Each row is one of 9 films that contain boron, with its surface energy and mean nearest-neighbour distance as calculated with PET-OMat-S in UPET.

| crystal | crystal structure | film | surface energy (J/m²) | mean nearest-neighbour distance (Å) |
|---|---|---|---|---|
| V2B3(001) | Cmcm | 10.4 Å | 3.6 | 1.931 |
| FeNiB(110) | Fmmm | 7.1 Å | 2.3 | 2.010 |
| InBP2(11-20) | R3m | 7.3 Å | 0.1 | 2.099 |
| FeCoB(010) | Ima2 | 7.6 Å | 3.2 | 2.030 |
| Co2B(101) | I4/mcm | 4.8 Å | 2.7 | 2.038 |
| EuB6(110) | Pm-3m | 14.6 Å | 2.6 | 1.867 |
| NiB(001) | Cmcm | 8.9 Å | 2.4 | 1.940 |
| ScVB2(010) | P2_1/m | 6.1 Å | 2.5 | 1.994 |
| ScBC(11-20) | P6_3/mmc | 4.4 Å | 2.0 | 1.882 |

Nothing in the table has a surface energy above that of V2B3(001), 3.6 J/m², or below that of InBP2(11-20), 0.1 J/m². As for mean nearest-neighbour distance and surface energy, I can't see a clear link between them in these numbers.